For 14 crystals of space group R-3m we computed the Fermi velocity, c-axis phonon-limited resistivity at 300 K, Drude plasma energy and volume per atom with PBEsol in the unnamed code, and the results are collected in the table.

| crystal | mean Fermi velocity (×10⁵ m/s) | c-axis phonon-limited resistivity at 300 K (μΩ cm) | Drude plasma energy (eV) | volume per atom (Å³) |
|---|---|---|---|---|
| Mg2InN | 5.55 | 144 | 5.0 | 16.797 |
| Sc2AsTe | 4.93 | 42 | 3.9 | 22.082 |
| Cu | 10.07 | 2 | 8.7 | 11.312 |
| ZrTiGe2 | 4.01 | 34 | 2.3 | 18.291 |
| Sc2GeTe | 5.87 | 21 | 2.8 | 22.432 |
| InAg2 | 11.49 | 7 | 8.6 | 18.724 |
| HfNbC2 | 6.47 | 17 | 5.7 | 11.566 |
| V2AlC | 2.51 | 34 | 3.8 | 11.919 |
| Nb2GaC | 4.88 | 26 | 4.9 | 14.307 |
| ZrHfC2 | 5.76 | 15 | 3.3 | 12.471 |
| Ga2AsP | 8.30 | 24 | 7.9 | 17.547 |
| Ti2AlC | 4.01 | 49 | 3.6 | 13.688 |
| HfTaC2 | 7.49 | 14 | 6.3 | 11.517 |
| Ti2AlN | 3.28 | 21 | 3.6 | 12.979 |

Among these crystals, V2AlC has the lowest Fermi velocity, 2.51 ×10⁵ m/s, while InAg2 has the highest Fermi velocity, 11.49 ×10⁵ m/s. The Fermi velocity and the Drude plasma energy broadly move together here. Where the Fermi velocity is higher, the Drude plasma energy is mostly higher too.

An example that breaks the trend is Sc2GeTe, which has a higher Fermi velocity than V2AlC (5.87 ×10⁵ m/s and 2.51 ×10⁵ m/s) but a Drude plasma energy that is lower (2.8 eV and 3.8 eV). If we split the table into the 3 crystals that contain aluminium and the rest, the mean Fermi velocity comes out at 3.27 ×10⁵ m/s and 6.80 ×10⁵ m/s respectively.